Below are the mean nearest-neighbour distance and surface energy of 10 films with (11-20) faces that contain nitrogen, each calculated with PET-OMAD-S using UPET.

| crystal | crystal structure | film | mean nearest-neighbour distance (Å) | surface energy (J/m²) |
|---|---|---|---|---|
| ZrMoN2(11-20) | P-6m2 | 4.4 Å | 2.0756 | 2.3 |
| InN(11-20) | wurtzite | 7.2 Å | 2.0976 | 1.4 |
| TiTaCN(11-20) | R3m | 7.7 Å | 2.0670 | 3.3 |
| HfWN2(11-20) | P-6m2 | 5.9 Å | 2.0767 | 2.4 |
| LuCuIN(11-20) | P3m1 | 3.7 Å | 2.0236 | 0.6 |
| ZnGeN2(11-20) | R3m | 9.7 Å | 1.8479 | 1.2 |
| Nb2WCN2(11-20) | P3m1 | 7.4 Å | 2.1014 | 3.1 |
| Ti4CN3(11-20) | R-3m | 7.5 Å | 2.0152 | 3.3 |
| ZrN(11-20) | NiAs type | 11.1 Å | 2.1900 | 2.5 |
| In5As3N2(11-20) | R3m | 4.0 Å | 2.2806 | 0.3 |

The mean nearest-neighbour distance does not follow the surface energy in any clear way here. For the 3 entries that contain carbon, the mean surface energy comes to 3.2 J/m². For the others it is 1.5 J/m².